### Overview of surface energy, ionisation energy and mean nearest-neighbour distance in films with (010) faces

Below are the surface energy, ionisation energy and mean nearest-neighbour distance of 9 films with (010) faces. All values come from PBE calculations run in VASP.

```
crystal         crystal structure    film  surface energy (J/m²)  ionisation energy (eV)  mean nearest-neighbour distance (Å)
LuTaO4(010)                  C2/c   5.4 Å                    1.3                     7.1                                1.919
In2O3(010)                   Pbcn   5.6 Å                    1.2                     6.3                                2.105
AlGaTlP3(010)                Imm2   6.0 Å                    0.7                     5.2                                2.422
LaTaO4(010)                Cmc2_1  15.0 Å                    0.7                     6.1                                2.035
CaF2(010)                  Pmc2_1   8.3 Å                    0.6                     8.0                                2.242
AlGaInAs3(010)               Imm2   8.3 Å                    0.5                     5.0                                2.506
Al5SbAs3P(010)               Imm2   4.1 Å                    0.5                     5.0                                2.414
Na4VSbAs4(010)               I222  14.0 Å                    0.5                     3.7                                2.643
Na3Ag2F5(010)                Immm   7.3 Å                    0.2                     5.1                                2.385
```

CaF2(010) shows the highest ionisation energy in the table (8.0 eV). The lowest ionisation energy belongs to Na4VSbAs4(010) (3.7 eV). There is an inverse tendency: where the mean nearest-neighbour distance is larger, the ionisation energy is usually lower. One exception is CaF2(010) compared with LaTaO4(010). Its mean nearest-neighbour distance of 2.242 Å exceeds the 2.035 Å of LaTaO4(010), while its ionisation energy of 8.0 eV is higher than the 6.1 eV of LaTaO4(010). The 3 crystals that contain arsenic have a mean ionisation energy of 4.6 eV, against 6.3 eV for the others.